Point defects in crystals that contain oxygen: gap between filled and empty levels and defect formation energy

Here we list 13 point defects in crystals that contain oxygen together with their gap between filled and empty levels and defect formation energy. The values are results of PBEsol calculations that we run in VASP.

| crystal | crystal structure | defect | gap between filled and empty levels (eV) | defect formation energy (eV) |
|---|---|---|---|---|
| NaNbO3 | R-3 | O interstitial, cell of 41 atoms | 3.599 | 0.7 |
| MgZnSi2O6 | R3 | Si-on-Mg antisite, cell of 40 atoms | 1.663 | 5.7 |
| YInO3 | R32 | O vacancy (site 2 of 2), cell of 29 atoms | 1.228 | 4.3 |
| LaLuY2O6 | P3m1 | O vacancy (next to 3 La, 6 O and 3 Y), cell of 29 atoms | 1.017 | 6.5 |
| ZrO2 | P4_2/mnm | O vacancy, cell of 23 atoms | 0.560 | 6.9 |
| ScAl3O6 | R3 | Al vacancy (site 1 of 3), cell of 39 atoms | 0.000 | 12.0 |
| WO3 | P4/nmm | Cu interstitial, cell of 33 atoms | 0.000 | 1.4 |
| PbO2 | Pbcn | O interstitial, cell of 25 atoms | 0.000 | 3.1 |
| InCu7O4 | P2/m | Cu vacancy (site 2 of 4), cell of 23 atoms | 0.000 | -0.1 |
| LiCoO2 | R-3m | H interstitial, cell of 29 atoms | 0.000 | 1.4 |
| GaInO3 | P6_3/mmc | Ga interstitial, cell of 31 atoms | 0.000 | 4.1 |
| YScTa2O8 | P2 | Li interstitial, cell of 25 atoms | 0.000 | 0.6 |
| SnO2 | Pbca | Sn vacancy, cell of 47 atoms | 0.000 | 12.1 |

In this table, gap between filled and empty levels and defect formation energy show no clear relation. Defect energies on this page are for neutral defects, with atoms exchanged with the pure elements.